Crystals of three elements: mean nearest-neighbour distance and density

We calculate the mean nearest-neighbour distance and density of 8 crystals of three elements with MACE-MPA-0, using MACE, and collect the results in the table below. The mean atomic mass is not a calculated result. It follows from the formula.

```
crystal	structure	mean nearest-neighbour distance (Å)	mean atomic mass (u)	density (g/cm³)
CrAlB3	Cm	1.925	22.3	4.137
TiPbS3	Amm2	2.382	70.2	5.021
LiCuCl2	R-3m	2.581	35.3	3.397
Sc2PbS4	Pnma	2.628	60.8	4.604
Na3AgO2	R-3m	2.129	34.8	2.802
BeOs2Si	Heusler	2.487	104.4	14.632
HfSn2O6	P-3m1	2.192	56.9	8.599
TmCuAs2	P4/nmm	2.673	95.6	8.596
```

Most crystals that have a larger mean nearest-neighbour distance also show a higher mean atomic mass. One departure is seen for LiCuCl2, whose mean nearest-neighbour distance of 2.581 Å is larger than the 2.382 Å of TiPbS3, while its mean atomic mass of 35.3 u is lower than the 70.2 u of TiPbS3.